### Formation energy, mean nearest-neighbour distance, maximum zone-centre phonon frequency without LO shift and density of crystals of space group Fmm2

This memo covers 18 crystals of space group Fmm2. Their formation energy, mean nearest-neighbour distance, maximum zone-centre phonon frequency without LO shift and density come from SevenNet-0 calculations run in SevenNet 0.13.0 and are given in the table that follows. Whether all of these crystals can be made is not something these calculations show, and a few exist only on paper.

\begin{tabular}{lrrrr}
\hline
crystal & formation energy (eV/atom) & mean nearest-neighbour distance (Å) & max. phonon at Γ, no LO shift (cm⁻¹) & density (g/cm³) \\
\hline
Co5Cu3 & 0.131 & 2.49 & 253 & 8.863 \\
Co5Ir3 & 0.056 & 2.52 & 228 & 14.784 \\
CrW3C2N2 & -0.091 & 2.11 & 588 & 13.479 \\
V5W3Ge & -0.175 & 2.55 & 226 & 11.259 \\
Ag2HgGeSe2S2 & -0.220 & 2.43 & 327 & 5.720 \\
W3Si4Ge2 & -0.264 & 2.63 & 311 & 10.478 \\
Co3NiB2 & -0.278 & 2.12 & 515 & 8.193 \\
FeCoNi2B2 & -0.302 & 2.12 & 541 & 7.962 \\
Zr5HfAgAu2 & -0.322 & 3.01 & 189 & 9.893 \\
CdAg2GeSe2S2 & -0.328 & 2.43 & 318 & 5.059 \\
ZnAg2GeSe2S2 & -0.347 & 2.40 & 309 & 4.993 \\
TiTaNbAl9 & -0.380 & 2.70 & 330 & 4.885 \\
Ti3Co2Mo & -0.385 & 2.51 & 255 & 6.837 \\
MgAg2GeSe2S2 & -0.486 & 2.41 & 317 & 4.466 \\
MgCu2SiSe2S2 & -0.616 & 2.28 & 419 & 4.038 \\
K2Au2I3Br3 & -0.860 & 2.78 & 200 & 4.720 \\
K2Au2I3F3 & -1.228 & 2.34 & 453 & 4.347 \\
Si3SnO8 & -2.429 & 1.64 & 1161 & 2.255 \\
\hline
\end{tabular}

The highest formation energy in the table belongs to Co5Cu3, and the lowest formation energy belongs to Si3SnO8. Sorting by density and by formation energy gives broadly similar orders, since crystals with a higher density tend to have a higher formation energy. Zr5HfAgAu2 and Ag2HgGeSe2S2 go against this tendency. The density of Zr5HfAgAu2 (9.893 g/cm³) is higher than that of Ag2HgGeSe2S2 (5.720 g/cm³), yet its formation energy (-0.322 eV/atom) is lower than the formation energy of Ag2HgGeSe2S2 (-0.220 eV/atom). V5W3Ge and Co5Cu3 form a further exception. V5W3Ge has 11.259 g/cm³ for its density and Co5Cu3 has 8.863 g/cm³, so the density of V5W3Ge is higher. Even so, V5W3Ge has a formation energy of -0.175 eV/atom, which is lower than the 0.131 eV/atom of Co5Cu3. Averaged over the 3 crystals that contain silicon, the formation energy is -1.103 eV/atom, compared with -0.348 eV/atom for the remaining crystals.